Computed elastic constant C33, transverse speed of sound and Poisson's ratio of crystals that contain niobium

Let's look at 10 crystals that contain niobium. We use UPET with PET-MAD-S 1.6 to calculate their elastic constant C33, transverse speed of sound and Poisson's ratio, and the table sums them up.

| crystal | structure | C33 (GPa) | transverse speed of sound (km/s) | Poisson's ratio |
|---|---|---|---|---|
| Ta2NbV3N6 | P-6 | 684 | 4.60 | 0.24 |
| Ta3Nb2 | I4/mmm | 148 | 1.38 | 0.40 |
| NbAs | NiAs type | 243 | 2.84 | 0.31 |
| Nb3Se4 | P6_3/m | 169 | 2.75 | 0.22 |
| Nb2Ru | I4/mmm | 255 | 2.75 | 0.32 |
| Nb4CN2 | I4/mmm | 381 | 3.56 | 0.31 |
| Ta2NbN3 | P-6m2 | 724 | 4.16 | 0.18 |
| TaNbC2 | P3m1 | 351 | 3.45 | 0.27 |
| TaNbGe2 | P4/mmm | 382 | 2.33 | 0.34 |
| Ta2NbN3 | P-6 | 598 | 3.75 | 0.24 |

Poisson's ratio and transverse speed of sound tend to pull in opposite directions here: a higher Poisson's ratio usually comes with a lower transverse speed of sound. Compare Nb4CN2 with Nb3Se4. With 0.31 against 0.22, Nb4CN2 has the higher Poisson's ratio, yet its transverse speed of sound of 3.56 km/s comes out higher than the 2.75 km/s we find for Nb3Se4. We get a mean Poisson's ratio of 0.24 for the 4 crystals that contain nitrogen and 0.31 for all the others.